The table lists 18 crystals that contain silicon with their formation energy and mean nearest-neighbour distance. All values were calculated with PET-OMat-S in UPET.

\begin{tabular}{lrr}
\hline
crystal & formation energy (eV/atom) & mean nearest-neighbour distance (Å) \\
\hline
SiGe4Sn4C (Imm2) & 0.31 & 2.433 \\
Si5C (P3m1) & 0.25 & 2.133 \\
Si3Ge5Pb2 (Cm) & 0.17 & 2.495 \\
Si2Ge4SnPb (I-4) & 0.11 & 2.507 \\
Si4Ge3Sn3 (Imm2) & 0.11 & 2.510 \\
SiPb11 (P1) & 0.10 & 3.274 \\
Si3Ge2C5 (Cm) & -0.01 & 1.911 \\
Co2Ni2SiGe (P-6m2) & -0.30 & 2.334 \\
HfTa6NbSi8 (Amm2) & -0.30 & 2.665 \\
Li4Si2PN3 (Amm2) & -0.30 & 1.831 \\
CoNi6PdSi4Ge4 (Cm) & -0.38 & 2.336 \\
CoPd3Si3Ge (Pm) & -0.48 & 2.395 \\
ZrTiSi3Ge (C222) & -0.49 & 2.633 \\
Mn3CoSi4 (R3) & -0.50 & 2.286 \\
LaCoCuSi2 (I-4m2) & -0.59 & 2.536 \\
ZrTaSi2 (P2\_1/m) & -0.68 & 2.559 \\
Hf2CoPt3Si4 (C222) & -0.76 & 2.447 \\
Hf2Si2GeSnN8 (Pm) & -0.79 & 1.851 \\
\hline
\end{tabular}

The largest value of the formation energy is 0.31 eV/atom, for SiGe4Sn4C. The smallest is -0.79 eV/atom, for Hf2Si2GeSnN8. Knowing the formation energy of a crystal here gives no clear hint about its mean nearest-neighbour distance. For the 3 crystals that contain carbon, the formation energy averages 0.18 eV/atom. For all others it averages -0.34 eV/atom.